## Calculated density of states near the Fermi level, lattice parameter a and Fermi velocity of crystals with the rock-salt structure

The table below lists density of states near the Fermi level, lattice parameter a and Fermi velocity for 6 crystals with the rock-salt structure. All values were calculated with SCAN in VASP.

| crystal | DOS within 0.2 eV of the Fermi level (states/eV per atom) | a (Å) | mean Fermi velocity (×10⁵ m/s) |
|---|---|---|---|
| LaO | 0.480 | 5.132 | 7.364 |
| InSe | 0.483 | 5.859 | 8.492 |
| LaS | 0.534 | 5.875 | 7.502 |
| LaSe | 0.580 | 6.095 | 7.148 |
| SnSb | 0.437 | 6.121 | 14.157 |
| LaTe | 0.662 | 6.481 | 6.819 |

At the two ends of the Fermi velocity range sit SnSb, with 14.157 ×10⁵ m/s, and LaTe, with 6.819 ×10⁵ m/s. Crystals with a higher Fermi velocity tend to have a lower density of states near the Fermi level. The trend does not hold for InSe and LaO. Although InSe has the higher Fermi velocity (8.492 ×10⁵ m/s versus 7.364 ×10⁵ m/s), its density of states near the Fermi level of 0.483 states/eV per atom is higher than the 0.480 states/eV per atom of LaO. The series LaO 7.364 ×10⁵ m/s, LaS 7.502 ×10⁵ m/s, LaSe 7.148 ×10⁵ m/s, LaTe 6.819 ×10⁵ m/s gives a Fermi velocity without a consistent direction.